So we have 18 crystals of space group Pm-3m that contain carbon. For each, the table shows the lattice parameter a, bulk modulus and Grüneisen parameter, calculated with PET-OMAD-S. The code was UPET.

```
crystal   a (Å)  bulk modulus (GPa)  Grüneisen parameter at 300 K
Y3AlC    4.8376                  79                          1.44
Y3SnC    4.8317                  85                          1.33
Lu3TlC   4.7236                  87                          1.44
Sc3AlC   4.4671                  97                          1.13
Ti3InC   4.1991                 147                          1.40
Ti3CdC   4.1871                 147                          1.36
Ti3AlC   4.1401                 149                          1.10
ZrHf3C4  4.6251                 223                          1.60
Zr3HfC4  4.6546                 226                          1.24
Hf3TiC4  4.5460                 235                          1.73
Zr3TaC4  4.6002                 236                          1.81
Ti3NbC4  4.3357                 250                          1.96
Ti3TaC4  4.3320                 259                          1.90
Hf4CN3   4.5233                 260                          1.73
HfNb3C4  4.4869                 264                          1.88
TiNb3C4  4.4157                 265                          2.16
HfTa3C4  4.4749                 290                          1.77
TiTa3C4  4.4066                 290                          1.93
```

- Now compare the bulk modulus with the Grüneisen parameter. A higher bulk modulus mostly comes with a larger Grüneisen parameter.
- The trend isn't perfect. Compare Ti3AlC with Y3AlC. Bulk modulus: 149 GPa and 79 GPa. Grüneisen parameter: 1.10 and 1.44. So Ti3AlC has the higher bulk modulus, but its Grüneisen parameter is smaller.
- Hf4CN3 and TiNb3C4 have nearly equal bulk moduli, 260 GPa and 265 GPa. Their Grüneisen parameters differ clearly, 1.73 and 2.16.